## Table of substitution energy and change in volume per atom for point defects in crystals that contain silicon

The substitution energy and change in volume per atom given here for 14 point defects in crystals that contain silicon are results of MACE-MPA-0 calculations run in MACE.

```
crystal	crystal structure	defect	substitution energy (eV)	change in volume (%)
SiO2	P3_221	Cd-doped, cell of 54 atoms	9.623	3.917
WSi2	I4/mmm	Cd-doped, cell of 48 atoms	4.628	0.664
SnSiO4	Cmmm	B-doped, cell of 24 atoms	3.456	3.031
CoNi3Si8	P4/mmm	Al-doped, cell of 48 atoms	2.722	1.721
Si5GeN8	R-3m	C-doped, cell of 28 atoms	2.680	0.983
PdPt3Si4	Pm	Au-doped, cell of 32 atoms	1.585	0.800
HfNi2Si2	I4/mmm	Au-doped, cell of 25 atoms	1.539	2.398
Si5Ge	P2/m	N-doped, cell of 24 atoms	1.084	-4.896
Nb5Si3	I4/mcm	Al-doped, cell of 32 atoms	0.923	0.736
CuRh2Si	Heusler	Ru-doped, cell of 32 atoms	0.612	-0.010
Si3Ge2Sn	P3m1	In-doped, cell of 24 atoms	0.343	0.143
Mg2Si	antifluorite	Ag-doped, cell of 48 atoms	0.258	-0.439
Si5Ge3	Pm	P-doped, cell of 32 atoms	-0.105	-0.802
SiC	R3m	N-doped, cell of 40 atoms	-1.042	-0.458
```

The change in volume per atom ranges from -4.896 % for N-doped Si5Ge to 3.917 % for Cd-doped SiO2. Most crystals with a larger change in volume per atom also show a higher substitution energy. An exception appears when Au-doped HfNi2Si2 is compared with Cd-doped WSi2. With a change in volume per atom of 2.398 % against 0.664 %, Au-doped HfNi2Si2 has the larger change in volume per atom, while its substitution energy (1.539 eV) is lower than that of Cd-doped WSi2 (4.628 eV). Crystals that contain germanium, 4 in number, have a mean change in volume per atom of -1.143 %, while the rest average 1.236 %.

Only neutral defects are included. Atoms added or removed are exchanged with the pure elements.